**Maximum gap near the Fermi level and substitution energy of point defects in crystals that contain aluminium**

For 10 point defects in crystals that contain aluminium, we calculated the maximum gap near the Fermi level and substitution energy with PBEsol, using VASP 6.6.1. The results are collected in the table below.

| crystal | crystal structure | defect | max. gap near the Fermi level (eV) | substitution energy (eV) |
|---|---|---|---|---|
| AlCuTe2 | I-42d | Pb-doped, cell of 32 atoms | 0.5 | 1.288 |
| AlFeBi2O6 | R3 | Si-doped, cell of 40 atoms | 0.6 | 0.589 |
| AlGa2InP4 | P-42m | Ge-doped, cell of 32 atoms | 0.9 | 1.565 |
| Al2GaIn2P5 | R3m | Si-doped, cell of 30 atoms | 1.1 | 1.764 |
| AlGa2InO6 | Cm | Zn-doped, cell of 40 atoms | 1.7 | 2.880 |
| AlGa3O6 | Cm | Sn-doped, cell of 30 atoms | 1.9 | 2.928 |
| AlGa2N3 | I-4m2 | Mg-doped, cell of 30 atoms | 2.4 | 3.095 |
| LaAlO3 | R-3c | W-doped, cell of 40 atoms | 2.4 | 9.405 |
| AlGaCl6 | – | Pb-doped, sheet, cell of 32 atoms | 2.6 | 1.672 |
| AlF3 | R-3c | Co-doped, cell of 32 atoms | 4.1 | 7.956 |

The substitution energy and the maximum gap near the Fermi level broadly rise together: a higher substitution energy usually goes with a larger maximum gap near the Fermi level. Sn-doped AlGa3O6 runs against this trend. Its substitution energy is higher than that of Pb-doped AlGaCl6 (2.928 eV against 1.672 eV), yet its maximum gap near the Fermi level is smaller (1.9 eV against 2.6 eV). Of all entries, W-doped LaAlO3 shows the highest substitution energy and Si-doped AlFeBi2O6 the lowest, at 9.405 eV and 0.589 eV respectively.